# Values of maximum atomic spin moment and degree of spin polarisation near the Fermi level for crystals that contain vanadium

The table lists the maximum atomic spin moment and degree of spin polarisation near the Fermi level of 12 crystals that contain vanadium, calculated with LDA (VWN) in FLEUR. Crystal structures were relaxed beforehand with PBE+D3(BJ). Mean atomic mass: computed from the formula, independent of the calculations.

```json
[
  {"crystal": "TaVTe4", "structure": "P2/m", "max. spin moment of an atom (μB)": 0.9, "degree of spin polarisation (%)": 5.95, "mean atomic mass (u)": 123.72},
  {"crystal": "VWSe3S", "structure": "P3m1", "max. spin moment of an atom (μB)": 0.5, "degree of spin polarisation (%)": 10.22, "mean atomic mass (u)": 83.96},
  {"crystal": "V2Se3S", "structure": "P3m1", "max. spin moment of an atom (μB)": 0.5, "degree of spin polarisation (%)": 14.75, "mean atomic mass (u)": 61.81},
  {"crystal": "TaVSe4", "structure": "P-6m2", "max. spin moment of an atom (μB)": 0.6, "degree of spin polarisation (%)": 18.78, "mean atomic mass (u)": 91.30},
  {"crystal": "VSnS4", "structure": "P2/m", "max. spin moment of an atom (μB)": 0.4, "degree of spin polarisation (%)": 24.26, "mean atomic mass (u)": 49.65},
  {"crystal": "VPtTe4", "structure": "P2/m", "max. spin moment of an atom (μB)": 1.5, "degree of spin polarisation (%)": 47.80, "mean atomic mass (u)": 126.07},
  {"crystal": "HfVSe4", "structure": "P2/m", "max. spin moment of an atom (μB)": 0.9, "degree of spin polarisation (%)": 51.57, "mean atomic mass (u)": 90.89},
  {"crystal": "HfVS4", "structure": "P2/m", "max. spin moment of an atom (μB)": 0.8, "degree of spin polarisation (%)": 58.74, "mean atomic mass (u)": 59.61},
  {"crystal": "VPtSe4", "structure": "P2/m", "max. spin moment of an atom (μB)": 1.2, "degree of spin polarisation (%)": 61.45, "mean atomic mass (u)": 93.65},
  {"crystal": "VSnSe4", "structure": "P-3m1", "max. spin moment of an atom (μB)": 1.2, "degree of spin polarisation (%)": 62.73, "mean atomic mass (u)": 80.92},
  {"crystal": "TiVI6", "structure": "P-31m", "max. spin moment of an atom (μB)": 2.1, "degree of spin polarisation (%)": 67.14, "mean atomic mass (u)": 107.53},
  {"crystal": "ZrVO4", "structure": "P-3m1", "max. spin moment of an atom (μB)": 1.0, "degree of spin polarisation (%)": 99.95, "mean atomic mass (u)": 34.36}
]
```

Of the crystals listed, TiVI6 has the largest maximum atomic spin moment (2.1 μB) and VSnS4 the smallest (0.4 μB). A higher degree of spin polarisation near the Fermi level mostly goes with a larger maximum atomic spin moment in these crystals. Counter to this, VSnS4 combines a higher degree of spin polarisation near the Fermi level than TaVTe4 (24.26 % against 5.95 %) with a smaller maximum atomic spin moment (0.4 μB against 0.9 μB). The tendency also fails for ZrVO4 relative to VPtTe4. With a higher degree of spin polarisation near the Fermi level (99.95 % against 47.80 %), ZrVO4 has a maximum atomic spin moment of 1.0 μB, which is smaller than the 1.5 μB of VPtTe4. Averaged over the 4 crystals that contain sulfur, the maximum atomic spin moment is 0.6 μB. The average over the others is 1.2 μB.